Single layers: band gap and ionisation energy

The table lists the band gap and ionisation energy of 10 single layers, calculated with WC in GPAW 26.7.0.

```
crystal,band gap (eV),ionisation energy (eV)
RbF,4.86,5.611
PdSe2,1.42,5.434
Sb2S3,0.62,5.805
ZrSe3,0.16,5.199
AlBN2,3.38,5.324
CsF,4.46,5.154
Sn2SeS,0.83,4.250
HfSnS4,0.25,6.527
Ga6TeSe3S2,2.20,5.830
MnBi2Te2Se2,0.39,4.999
```

Within this set, ionisation energy and band gap appear unrelated.